### Values of band gaps across crystals that contain silicon

The table below holds the band gaps of 8 crystals that contain silicon, obtained from AM05 calculations performed in Quantum ESPRESSO. These calculations start from structures relaxed with LDA. Unlike the other columns, the mean atomic mass comes directly from the formula, not from the calculations. Measured band gaps are typically larger than those obtained with AM05.

| crystal | structure | band gap (eV) | mean atomic mass (u) |
|---|---|---|---|
| Si2GeO6 | C222 | 4.83 | 24.98 |
| Li2Si2O5 | Ccc2 | 5.49 | 16.67 |
| ZrTiSi3Ge | C2 | 0.00 | 49.33 |
| Si2SnO6 | C2 | 3.52 | 30.10 |
| Zr2TiSiO8 | Pmm2 | 2.33 | 32.20 |
| TiSi8SnC10 | Pm | 1.23 | 25.57 |
| WSi2 | I4/mmm | 0.00 | 80.00 |
| TiSi4C5 | R3m | 1.09 | 22.03 |

In most cases, the mean atomic mass is lower where the band gap is larger. Si2SnO6 departs from this trend: its band gap of 3.52 eV exceeds the 1.09 eV of TiSi4C5, yet its mean atomic mass of 30.10 u is higher than the 22.03 u of TiSi4C5. For the 4 crystals that contain oxygen, the band gap averages 4.04 eV, compared with 0.58 eV for the rest.